# Computed ionisation energy and band gap for films that contain nitrogen

Here are 19 films that contain nitrogen, each with its ionisation energy and band gap. The numbers come from calculations with LDA, run in GPAW 26.7.0. These calculations start from structures relaxed with PBEsol.

```
crystal              crystal structure                     film  ionisation energy (eV)  band gap (eV)
GaNO4(100)                         I-4                    4.5 Å                   8.102          3.204
AlGaAsN(11-20)                     R3m                    3.5 Å                   5.697          2.175
Sc2Al3Ga5N10(11-20)                  –   8 Å, Sc at the surface                   4.789          2.114
Ga2AsN(11-20)                     P3m1                    3.6 Å                   5.399          1.986
Al3B5As2N10(11-20)                   –   7 Å, As at the surface                   5.659          1.927
AlBN2(11-20)                         –   7 Å, Al at the surface                   5.087          1.874
GaN(10-10)                    wurtzite                   11.0 Å                   6.056          1.727
In2PN(11-20)                       R3m                    3.8 Å                   5.519          1.583
GaInSbN(11-20)                     R3m                    3.9 Å                   5.138          1.553
ScAlN2(010)                       Pmmn                    4.4 Å                   4.189          1.414
ZnGeN2(100)                     Pna2_1                    8.2 Å                   5.912          1.195
B4PN3(11-20)                      P3m1                    5.4 Å                   5.240          1.015
Ca2HN(11-20)                     P-3m1                   10.4 Å                   2.777          0.949
Al4As3N(10-10)                       –   14 Å, N at the surface                   5.002          0.825
Ge3N4(0001)                     P6_3/m                    7.7 Å                   6.232          0.808
Al2GaP2N(100)                     Imm2                    9.0 Å                   5.396          0.792
Si2GeN4(010)                    P2_1/m                    4.5 Å                   6.048          0.647
AlIn3N4(10-10)                       –  12 Å, Al at the surface                   5.533          0.497
Ga2InN3(110)                         –  10 Å, In at the surface                   5.074          0.195
```

The band gap is largest for GaNO4(100) (3.204 eV) and smallest for Ga2InN3(110) (0.195 eV). Knowing the ionisation energy of a crystal here says little about its band gap. By ionisation energy, GaInSbN(11-20) and Ga2InN3(110) are close to twins, at 5.138 eV and 5.074 eV. By band gap, they are clearly apart, at 1.553 eV and 0.195 eV.